Below are the formation energy and volume per atom of 9 crystals of three elements. All values were calculated at the PET-OMAD-S level with UPET 0.3.1.

| crystal | formation energy (eV/atom) | volume per atom (Å³) |
|---|---|---|
| Si4SnC (P1) | 0.19 | 17.958 |
| Si6GeC (Pm) | 0.15 | 17.385 |
| Mg4Tl3Ag (Im-3m) | -0.08 | 21.968 |
| YGaRh3 (cubic perovskite) | -0.15 | 18.315 |
| MgSiP2 (Pna2_1) | -0.41 | 20.852 |
| LiBeP (P4/nmm) | -0.60 | 12.755 |
| LaScSn (I4/mmm) | -0.65 | 28.363 |
| Ta2CN (Cmc2_1) | -0.86 | 10.943 |
| KCdCl3 (cubic perovskite) | -1.44 | 27.420 |

In this set of crystals, the formation energy and the volume per atom do not appear to be related in any clear way. A mean volume per atom of 15.429 Å³ is found for the 3 crystals that contain carbon, compared with 21.612 Å³ for the remainder.